Data brief on films that contain magnesium: electron affinity, ionisation energy and minimum direct gap

The table holds calculated electron affinity, ionisation energy and minimum direct gap for 11 films that contain magnesium. All runs used LDA in GPAW 26.7.0. The crystal structures were relaxed beforehand with PBEsol.

```
crystal          crystal structure                     film  electron affinity (eV)  ionisation energy (eV)  minimum direct gap (eV)
Na2Mg2SbAs(110)               Pmma                    6.7 Å                    3.91                     4.4                     0.57
Mg2AsCl(11-20)                 R3m                   10.9 Å                    4.07                     4.7                     0.65
MgCu2O3(100)                  Pmmn                    8.0 Å                    4.66                     4.8                     0.23
MgO(10-10)                       –  14 Å, Mg at the surface                    3.02                     5.8                     2.94
MgCdTe2(11-20)                P3m1                    9.1 Å                    3.87                     5.9                     1.99
MgZnCdO3(100)                 Imm2                    6.7 Å                    4.86                     5.9                     1.07
MgZnO2(11-20)                 P3m1                    4.9 Å                    3.90                     6.1                     2.18
MgZnSe2(11-20)                P3m1                    6.1 Å                    3.81                     6.2                     2.40
MgSe(11-20)               wurtzite                    8.4 Å                    3.80                     6.5                     2.72
MgWO4(110)                I4_1/amd                    7.1 Å                    3.84                     7.5                     3.63
MgTaNbO6(101)              P-42_1m                    8.4 Å                    5.23                     8.0                     2.84
```

The highest ionisation energy in the table belongs to MgTaNbO6(101), at 8.0 eV, and the lowest to Na2Mg2SbAs(110), at 4.4 eV. Where the minimum direct gap is larger, the ionisation energy is usually higher too. I note an exception in MgO(10-10) and MgZnO2(11-20). The minimum direct gap is 2.94 eV for MgO(10-10) and 2.18 eV for MgZnO2(11-20), and the ionisation energy is 5.8 eV and 6.1 eV, so the ionisation energy of MgO(10-10) is lower.